The table lists effective electron mass and effective hole mass for 12 crystals of four elements, all calculated with revPBE in GPAW. Before these calculations, all crystal structures had been relaxed with PBEsol.

```
crystal      structure  electron mass (mₑ)  hole mass (mₑ)
BaCaCu4O4        I-4m2                0.38           3.524
Sc2AlBiO6           R3                0.89           2.937
ZnTl2GeSe4       I-42m                0.37           0.506
MgZnSeS           P3m1                0.18           0.500
GaBPN             P3m1                0.24           0.396
Al2GaIn3N6          Cm                0.13           0.359
Mg2Cd4Te5Se       Pmm2                0.12           0.271
B6Sb2AsP3           Pm                0.30           0.264
Rb2LiBiCl6      P4/mmm                0.22           0.240
Zn2Cd4Te5Se       Pmm2                0.08           0.185
Ga6SbAsP4           Pm                0.09           0.181
AlInCu2Te4         I-4                0.08           0.168
```

There is a general tendency for a larger effective hole mass to come with a larger effective electron mass. Compared with B6Sb2AsP3, MgZnSeS has a larger effective hole mass, 0.500 mₑ against 0.264 mₑ, and nevertheless a smaller effective electron mass, 0.18 mₑ against 0.30 mₑ. One more exception: Al2GaIn3N6 has a larger effective hole mass than Rb2LiBiCl6 (0.359 mₑ against 0.240 mₑ), and yet its effective electron mass of 0.13 mₑ is smaller than Rb2LiBiCl6's 0.22 mₑ.

Calculations of this type leave open whether all these crystals can be made, and a number of them exist only on paper.